A table of density and Debye temperature for crystals that contain magnesium

Here we summarize PBEsol calculations in SIESTA of the density and Debye temperature for 20 crystals that contain magnesium. Note that the mean atomic mass comes from the formula alone, not from the calculations.

| crystal | structure | density (g/cm³) | mean atomic mass (u) | elastic Debye temperature (K) |
|---|---|---|---|---|
| Mg2AlAgTe4 | I-42m | 4.477 | 87 | 179.5 |
| MgSnPbTe3 | P3m1 | 6.594 | 122 | 205.0 |
| MgIn4HgS8 | F-43m | 4.840 | 67 | 248.2 |
| Mg3CuO4 | Pm-3m | 4.426 | 25 | 777.6 |
| MgNi4S6 | R-3 | 4.767 | 41 | 386.9 |
| MgZn2CdO4 | P3m1 | 5.371 | 41 | 335.9 |
| Li2Mg2BiAs | P-4m2 | 4.207 | 58 | 303.3 |
| Mg2AlAuTe4 | I-42m | 5.081 | 98 | 169.7 |
| MgAu | CsCl type | 10.569 | 111 | 243.8 |
| MgZn3Cd2O6 | P31m | 5.660 | 45 | 305.2 |
| MgHgTeSe | R3m | 5.808 | 108 | 157.8 |
| MgHgSe2 | P6_3mc | 5.621 | 96 | 166.1 |
| SrMgSi | P4/nmm | 3.055 | 47 | 367.8 |
| LiMg | CsCl type | 1.308 | 16 | 467.6 |
| MgSe | zinc blende | 3.209 | 52 | 249.8 |
| Mg3P2 | P-3m1 | 2.288 | 27 | 460.0 |
| KMg2Ga | F-43m | 2.548 | 39 | 228.8 |
| K2MgH4 | I4/mmm | 1.635 | 15 | 453.5 |
| MgAuSb | half-Heusler | 8.272 | 114 | 221.0 |
| MgCdHgTe3 | P3m1 | 5.799 | 120 | 153.2 |

The Debye temperature is highest for Mg3CuO4, with 777.6 K, and lowest for MgCdHgTe3, with 153.2 K. As a rule, the Debye temperature is lower where the mean atomic mass is higher, with some exceptions. One exception is MgSnPbTe3, with a mean atomic mass of 122 u and a Debye temperature of 205.0 K, compared with MgHgTeSe, with a mean atomic mass of 108 u and a Debye temperature of 157.8 K. Its mean atomic mass is higher, but its Debye temperature is higher. Averaged over the 3 crystals that contain oxygen, the Debye temperature is 472.9 K. For the rest of the table it is 274.2 K.

Calculations of this kind do not show whether all of these crystals can be made. Some of them exist only on paper.